Computed isotopically pure lattice thermal conductivity at 300 K and lattice parameter a for a set of crystals of space group I-4

Listed below are the isotopically pure lattice thermal conductivity at 300 K and lattice parameter a of 12 crystals of space group I-4, as calculated using PBEsol and the GPAW code. The mean atomic mass was obtained from the formula and not from the calculations.

```
crystal   mean atomic mass (u)  lattice thermal conductivity at 300 K, single isotopes (W/(m K))   a (Å)
LiZnPS4                  33.08                                                              3.83  5.7430
BPO4                     17.63                                                             49.34  4.3749
Ga2CdS4                  54.30                                                              7.41  5.5211
AlPSe4                   62.31                                                              2.17  5.7816
LiBePS4                  25.02                                                              6.44  5.6018
BNO4                     14.80                                                             74.53  4.0052
Ga2HgS4                  66.90                                                              3.14  5.5298
BAsO4                    24.95                                                             37.25  4.5125
ZnAl2Se4                 62.18                                                              7.84  5.5157
AlPS4                    31.03                                                              5.83  5.5356
HgAl2Se4                 81.49                                                              2.39  5.7386
ZnAgPS4                  47.49                                                              2.29  5.6706
```

The highest isotopically pure lattice thermal conductivity at 300 K in the table is that of BNO4, at 74.53 W/(m K), whereas AlPSe4, at 2.17 W/(m K), has the lowest. The isotopically pure lattice thermal conductivity at 300 K tends to be lower where the lattice parameter a is larger, although the trend is not strict. An exception is LiZnPS4: its lattice parameter a (5.7430 Å) is larger than that of ZnAgPS4 (5.6706 Å), yet its isotopically pure lattice thermal conductivity at 300 K (3.83 W/(m K)) is higher than that of ZnAgPS4 (2.29 W/(m K)). Those 3 crystals that contain boron show a mean isotopically pure lattice thermal conductivity at 300 K of 53.71 W/(m K), whereas the others show 4.59 W/(m K). Down the group, the isotopically pure lattice thermal conductivity at 300 K decreases at each step: BNO4 74.53 W/(m K), BPO4 49.34 W/(m K), BAsO4 37.25 W/(m K).